Here we look at 14 point defects in crystals that contain molybdenum. Their change in volume per atom and distance to the site's neighbours were calculated in UPET with PET-OMAD-S, and the table below shows the results.

| crystal | crystal structure | defect | change in volume (%) | mean distance to neighbours (Å) |
|---|---|---|---|---|
| CrMo3N4 | P-6m2 | C-doped, cell of 32 atoms | 0.232 | 2.14 |
| HfNb2Mo3N6 | P-6m2 | 16.7% C | 0.476 | 2.16 |
| Ti4V3MoN4 | Pmm2 | 25% S | 9.886 | 2.17 |
| Hf3MoN4 | Pmn2_1 | 16.7% Nb | -1.217 | 2.21 |
| ZrMoN2 | P-6m2 | 25% Hf | -0.354 | 2.25 |
| TiMoN2 | P-6m2 | Bi-doped, cell of 36 atoms | 3.807 | 2.35 |
| TaNbMo4P6 | Cm | S-doped, cell of 24 atoms | -0.002 | 2.45 |
| Nb2MoSi6 | C222 | 12.5% Ta | -0.027 | 2.67 |
| AlPtMo6 | Pm-3 | Si-doped, cell of 32 atoms | -0.412 | 2.73 |
| AlMo3 | Pm-3n | Ga-doped, cell of 32 atoms | -0.065 | 2.75 |
| NbWMo | P3m1 | Ti-doped, cell of 27 atoms | -0.473 | 2.75 |
| HfTiMo2Si4 | Pmm2 | 12.5% Ge | 0.931 | 2.86 |
| Ta2WMo2 | I4mm | 25% Pb | 3.092 | 2.87 |
| Ta3WMo3 | R3m | Ti-doped, −2.25% biaxial strain in the (0001) plane, cell of 28 atoms | -0.308 | 2.92 |

The change in volume per atom ranges from -1.217 % for Hf3MoN4 with 16.7% Nb up to 9.886 % for Ti4V3MoN4 with 25% S. A plot of the change in volume per atom against the distance to the site's neighbours would show the points scattered without a clear trend. The 3 crystals that contain titanium have a mean change in volume per atom of 4.875 %, while the others average 0.086 %. C-doped CrMo3N4 and Ti4V3MoN4 with 25% S have nearly equal distances to the site's neighbours, 2.14 Å and 2.17 Å, yet quite different changes in volume per atom, 0.232 % and 9.886 %.